Calculated with r2SCAN+rVV10 in the unnamed plane-wave code, the density, volume per atom and band gap of 16 crystals that contain lithium are collected in the table below.

| crystal | density (g/cm³) | volume per atom (Å³) | band gap (eV) |
|---|---|---|---|
| Na3LiAgBr2Cl3 (Imm2) | 3.409 | 21.91 | 3.4 |
| LiCd2P2 (I4/mmm) | 4.706 | 20.73 | 0.0 |
| Li3PS4 (I-42m) | 1.944 | 19.22 | 3.2 |
| CsLiCdF4 (P4/mmm) | 4.059 | 19.19 | 3.7 |
| Li6MnCl8 (Fm-3m) | 2.373 | 17.73 | 3.4 |
| LiTaO3 (Cmcm) | 5.678 | 13.80 | 4.3 |
| Li2Nb4O11 (C2/m) | 4.188 | 13.10 | 3.1 |
| ThLi2N2 (P-3) | 7.031 | 12.94 | 2.6 |
| Li2Pd3SeO8 (R-3m) | 5.684 | 11.27 | 0.0 |
| NaLiTaNbO6 (R3) | 5.910 | 11.23 | 3.7 |
| Na3LiF4 (Pm-3m) | 2.829 | 11.15 | 7.7 |
| LiCoIrSi (P3m1) | 10.811 | 10.99 | 0.0 |
| LiCoIrSi (F-43m) | 10.830 | 10.97 | 0.0 |
| Li2TaNbO6 (R-3) | 6.073 | 10.49 | 3.3 |
| Li2HN (R3m) | 1.473 | 8.15 | 3.2 |
| LiF (rock salt) | 2.745 | 7.84 | 10.4 |

Volume per atom and density do not appear to be related in any clear way here. For reference, density equals mean atomic mass over volume per atom. Taking mass in u and volume in Å³, a factor of 1.6605 converts the result to g/cm³.